Calculated volume per atom and density of crystals that contain bismuth

The table lists the volume per atom and density of 7 crystals that contain bismuth, calculated with PBEsol in CP2K. The mean atomic mass is not a result of the calculations. It follows directly from the chemical formula.

```
crystal    structure  volume per atom (Å³)  mean atomic mass (u)  density (g/cm³)
K2NbBiO6       Fm-3m                  13.9                    48              5.7
Cd3BiO8         R-3m                  17.4                    56              5.4
TiAlBi2O6       I4/m                  11.6                    59              8.4
NbBiO4          Pnna                  14.0                    61              7.2
K2CuBiI6       Fm-3m                  40.6                   111              4.6
Ba4BiSb         I4mm                  44.3                   147              5.5
Lu2BiAs       P4/nmm                  29.2                   158              9.0
```

With 44.3 Å³, the volume per atom of Ba4BiSb is the largest in the table. The volume per atom of TiAlBi2O6, 11.6 Å³, is the smallest. Crystals with a larger volume per atom tend to have a higher mean atomic mass as well, though not without exception. Compare K2NbBiO6 with TiAlBi2O6: the volume per atom is larger for K2NbBiO6 (13.9 Å³) than for TiAlBi2O6 (11.6 Å³), while the mean atomic mass of K2NbBiO6 (48 u) is lower than that of TiAlBi2O6 (59 u). This is an exception to the tendency. Averaged over the 4 crystals that contain oxygen, the volume per atom comes to 14.2 Å³, compared with 38.0 Å³ for the rest.